For 6 crystals of space group P4_2/mnm, the median optical transition energy and minimum direct gap were calculated with r2SCAN in VASP 6.6.1 and collected in the table below.

```
crystal  median optical transition energy (eV)  minimum direct gap (eV)
In3Fe                                      2.3                    0.590
In3Os                                      3.1                    0.878
Ta2ZnO6                                    7.2                    3.392
BeS                                        7.9                    4.391
LiO                                        9.8                    4.137
BeO                                       15.2                    8.078
```

In most pairs of crystals, the one with the higher median optical transition energy also had the larger minimum direct gap. Not every pair followed it. LiO had a higher median optical transition energy than BeS (9.8 eV against 7.9 eV), but a minimum direct gap of 4.137 eV, which was smaller than the 4.391 eV of BeS. At the two ends of the range of minimum direct gap stood BeO with 8.078 eV and In3Fe with 0.590 eV. The 3 crystals that contain oxygen had a mean minimum direct gap of 5.202 eV, the others one of 1.953 eV.